Computed values of defect formation energy, maximum shift of a host atom and gap between filled and empty levels, point defects in crystals that contain gallium

We ran r2SCAN+D3(BJ) calculations in the unnamed code for 9 point defects in crystals that contain gallium. The table gives the resulting defect formation energy, maximum shift of a host atom and gap between filled and empty levels for each of them.

```json
[
  {"crystal": "GaIn3Se3S", "crystal structure": "P3m1", "defect": "Se-on-S antisite, cell of 32 atoms", "defect formation energy (eV)": 0.20, "max. shift of a host atom (Å)": 0.0, "gap between filled and empty levels (eV)": 0.92},
  {"crystal": "Ti3Ga", "crystal structure": "P6_3/mmc", "defect": "Ga vacancy, cell of 23 atoms", "defect formation energy (eV)": 3.00, "max. shift of a host atom (Å)": 0.0, "gap between filled and empty levels (eV)": 0.00},
  {"crystal": "Al4GaSbAs4", "crystal structure": "R3m", "defect": "Ga interstitial, cell of 41 atoms", "defect formation energy (eV)": 2.62, "max. shift of a host atom (Å)": 0.1, "gap between filled and empty levels (eV)": 0.00},
  {"crystal": "YAl6GaIn4N12", "crystal structure": "P1", "defect": "N vacancy (site 2 of 12), cell of 23 atoms", "defect formation energy (eV)": 4.32, "max. shift of a host atom (Å)": 0.2, "gap between filled and empty levels (eV)": 0.00},
  {"crystal": "Ga3InTe2Se2", "crystal structure": "P3m1", "defect": "Te vacancy (next to 3 Ga), cell of 31 atoms", "defect formation energy (eV)": 2.83, "max. shift of a host atom (Å)": 0.2, "gap between filled and empty levels (eV)": 0.21},
  {"crystal": "AlGa2Te3", "crystal structure": "C2/m", "defect": "O interstitial, cell of 37 atoms", "defect formation energy (eV)": -3.54, "max. shift of a host atom (Å)": 0.5, "gap between filled and empty levels (eV)": 1.62},
  {"crystal": "Ga4InCu3O8", "crystal structure": "Pmm2", "defect": "Cu vacancy (site 2 of 3), cell of 31 atoms", "defect formation energy (eV)": 0.56, "max. shift of a host atom (Å)": 0.5, "gap between filled and empty levels (eV)": 0.00},
  {"crystal": "GaP", "crystal structure": "zinc blende", "defect": "P interstitial, cell of 33 atoms", "defect formation energy (eV)": 5.51, "max. shift of a host atom (Å)": 0.7, "gap between filled and empty levels (eV)": 0.00},
  {"crystal": "GaIn3N4", "crystal structure": "R3m", "defect": "In interstitial, cell of 33 atoms", "defect formation energy (eV)": 6.09, "max. shift of a host atom (Å)": 2.6, "gap between filled and empty levels (eV)": 0.00}
]
```

Of all crystals here, the O interstitial in AlGa2Te3 comes out with the lowest defect formation energy, -3.54 eV. At the other end is the In interstitial in GaIn3N4, with 6.09 eV. The defect formation energy and the gap between filled and empty levels tend to move in opposite directions: where the defect formation energy is higher, the gap between filled and empty levels is usually smaller. An exception: the Te vacancy in Ga3InTe2Se2 has a defect formation energy of 2.83 eV and the Cu vacancy in Ga4InCu3O8 one of 0.56 eV, so the defect formation energy of the Te vacancy in Ga3InTe2Se2 is higher. Even so, the gap between filled and empty levels of the Te vacancy in Ga3InTe2Se2 (0.21 eV) is larger than that of the Cu vacancy in Ga4InCu3O8 (0.00 eV). All defects here are neutral. Their energies refer to atoms exchanged with the pure elements.